I computed the effective electron mass and band gap of 18 crystals that contain germanium at the PBE level with GPAW, and the table below summarizes the values. The structures used here are those obtained from an earlier relaxation with PBEsol.

| crystal | electron mass (mₑ) | band gap (eV) |
|---|---|---|
| Rb2Ge2Br3Cl3 (P-4m2) | 0.1 | 0.42 |
| GeSn2N4 (I-42d) | 0.1 | 0.73 |
| Cs2Ge2Br3Cl3 (P4mm) | 0.1 | 0.54 |
| ZnCdGeO4 (Imma) | 0.2 | 0.85 |
| Mg2GeSnN4 (Pc) | 0.2 | 1.88 |
| Ge3PbS4 (Cm) | 0.2 | 0.51 |
| SiGe2SnO8 (Imm2) | 0.3 | 1.81 |
| Si14GeSn (P-42m) | 0.3 | 0.31 |
| YTaGe2O6 (Fm-3m) | 0.3 | 1.34 |
| HfGe2N4 (Pm) | 0.3 | 1.73 |
| Mg4SiGeO8 (P3m1) | 0.4 | 4.05 |
| HfSi3Ge2N8 (Pm) | 0.4 | 2.71 |
| TiGe2SnO6 (P4mm) | 0.5 | 1.16 |
| Ge2CO6 (C222) | 0.5 | 3.41 |
| Ge2Se3S (C2) | 0.6 | 1.52 |
| ZrSi2GeO8 (Pm) | 0.7 | 1.62 |
| SiGeS4 (I-4) | 0.8 | 2.33 |
| GeCO4 (P1) | 1.2 | 4.31 |

Looking at the effective electron masses and band gaps together, a larger effective electron mass is mostly accompanied by a larger band gap. For TiGe2SnO6 and Mg2GeSnN4, the trend is reversed: TiGe2SnO6 has the larger effective electron mass of the two (0.5 mₑ and 0.2 mₑ), but the band gap of TiGe2SnO6 (1.16 eV) is smaller than that of Mg2GeSnN4 (1.88 eV). Of the crystals in the table, GeCO4 has the largest band gap (4.31 eV) and Si14GeSn the smallest (0.31 eV).

The band gaps reported here were calculated with PBE, which usually underestimates them compared with measurement. I should add that these results say nothing about whether each crystal can actually be made. Some have not been made and exist only on paper.